This brief covers 7 crystals of four elements. Their Debye temperature, effective hole mass, effective electron mass and minimum optical phonon frequency, as listed in the table, were calculated with PBE+D3 in CP2K 2026.2.

| crystal | structure | elastic Debye temperature (K) | hole mass (mₑ) | electron mass (mₑ) | min. optical phonon at Γ (cm⁻¹) |
|---|---|---|---|---|---|
| AlGa2As2P | I-4m2 | 375.70 | 0.16 | 0.075 | 57.1 |
| AlInCu2Te4 | I-4 | 207.99 | 0.14 | 0.052 | 24.3 |
| AlIn2AsP2 | P3m1 | 309.55 | 0.13 | 0.058 | 40.9 |
| GaBSbAs | R3m | 384.66 | 0.14 | 0.308 | 79.9 |
| AlBSbAs | R3m | 411.45 | 0.21 | 0.325 | 78.9 |
| Cd3Bi2S2Cl8 | C2/m | 174.81 | 1.81 | 0.814 | -26.0 |
| SrLi4Se2I2 | P4/mmm | 197.97 | 0.65 | 0.474 | 18.4 |

Among the crystals listed, AlBSbAs has the highest Debye temperature (411.45 K) and Cd3Bi2S2Cl8 the lowest (174.81 K). In general, the Debye temperature is higher where the minimum optical phonon frequency is higher, although the trend is not strict. The tendency does not hold for GaBSbAs compared with AlBSbAs. Although the minimum optical phonon frequency of GaBSbAs is higher, 79.9 cm⁻¹ as opposed to 78.9 cm⁻¹, its Debye temperature of 384.66 K is lower than the 411.45 K of AlBSbAs. Averaged over the 4 crystals that contain arsenic, the Debye temperature is 370.34 K. For the remaining crystals the mean is 193.59 K. Negative entries in the phonon frequency table represent imaginary frequencies, and a structure that shows them is not stable in the form given. Not all of the crystals considered here are necessarily obtainable, as calculations of this kind cannot show this. Some exist only as computed structures.